Calculated density, volume per atom and maximum zone-centre phonon frequency without LO shift for crystals of space group Imm2

For 6 crystals of space group Imm2, the table reports the density, volume per atom and maximum zone-centre phonon frequency without LO shift, computed at the PBE level in SIESTA 5.4.2.

| crystal | density (g/cm³) | volume per atom (Å³) | max. phonon at Γ, no LO shift (cm⁻¹) |
|---|---|---|---|
| Sr2Ca2Sb2O | 4.2 | 28.8 | 345 |
| ScNbFe2Mo2 | 7.9 | 15.4 | 349 |
| CdHg2Te2S | 6.7 | 33.2 | 223 |
| AlIn2N3 | 5.8 | 14.2 | 658 |
| Mg3TeSeS | 3.0 | 28.4 | 332 |
| Sr2Ca2Bi2O | 5.5 | 29.9 | 324 |

A higher maximum zone-centre phonon frequency without LO shift goes, for most of the crystals, with a smaller volume per atom. One case that departs from this is Sr2Ca2Sb2O, whose maximum zone-centre phonon frequency without LO shift of 345 cm⁻¹ exceeds the 332 cm⁻¹ of Mg3TeSeS, while its volume per atom of 28.8 Å³ is larger than the 28.4 Å³ of Mg3TeSeS. Although their maximum zone-centre phonon frequency without LO shift is almost equal, 345 cm⁻¹ for Sr2Ca2Sb2O and 349 cm⁻¹ for ScNbFe2Mo2, the volume per atom differs markedly: 28.8 Å³ against 15.4 Å³. Within the table, the volume per atom is largest for CdHg2Te2S, at 33.2 Å³, and smallest for AlIn2N3, at 14.2 Å³.